Mean nearest-neighbour distance and formation energy of crystals that contain scandium

For 7 crystals that contain scandium I calculated the mean nearest-neighbour distance and formation energy with MACE-MPA-0, using MACE. The results are in the table below.

```
crystal,structure,mean nearest-neighbour distance (Å),formation energy (eV/atom)
ScTi2AgO6,I-42m,2.0454,-2.701
ScNbPb2O6,Fm-3m,2.2017,-2.386
Sc4GaN5,R-3m,2.2184,-1.575
Sc4AlGaIn2N8,Fmm2,2.1901,-1.012
ScCdSbS,R3m,2.6063,-0.578
Sc2FeGe2Sn4,I4/mmm,2.6669,-0.155
LaSc3B,Pm-3m,2.6183,-0.028
```

Where the mean nearest-neighbour distance is larger, the formation energy is usually higher too. One case against the trend: for ScNbPb2O6 the mean nearest-neighbour distance is 2.2017 Å and the formation energy is -2.386 eV/atom, for Sc4AlGaIn2N8 the mean nearest-neighbour distance is 2.1901 Å and the formation energy is -1.012 eV/atom. The larger mean nearest-neighbour distance here comes with the lower formation energy. The mean nearest-neighbour distance hardly separates ScNbPb2O6 (2.2017 Å) from Sc4AlGaIn2N8 (2.1901 Å). The formation energy does: -2.386 eV/atom against -1.012 eV/atom. Of all entries, LaSc3B has the highest formation energy, at -0.028 eV/atom, and ScTi2AgO6 has the lowest, at -2.701 eV/atom.